## Calculated minimum direct gaps of crystals that contain iodine

For 8 crystals that contain iodine, the table gives the minimum direct gaps as calculated with PBE0. The calculations were run in VASP 6.6.1. The calculations start from structures that were relaxed earlier with PBEsol. The mean atomic mass follows from the formula of each crystal, so it is known before any calculation is run.

```
crystal     structure  mean atomic mass (u)  minimum direct gap (eV)
NaI         rock salt                  74.9                    5.451
CaI2             Pnnm                  98.0                    5.271
CsIF2            R-3m                  74.5                    4.936
NaIF2            R-3m                  47.0                    4.917
KIF2             R-3m                  51.0                    4.910
RbIF2            R-3m                  62.6                    4.907
Na3Ag3I2O2      P-4m2                  67.8                    3.544
CsRbPb2I6      P4/mmm                 139.4                    2.583
```

The largest minimum direct gap in the table belongs to NaI (5.451 eV), and the smallest to CsRbPb2I6 (2.583 eV). There is no clear connection here between the mean atomic mass and the minimum direct gap. In the series NaIF2 4.917 eV, KIF2 4.910 eV, RbIF2 4.907 eV, CsIF2 4.936 eV, only one element changes, moving down a group of the periodic table, but the minimum direct gap neither rises nor falls all the way.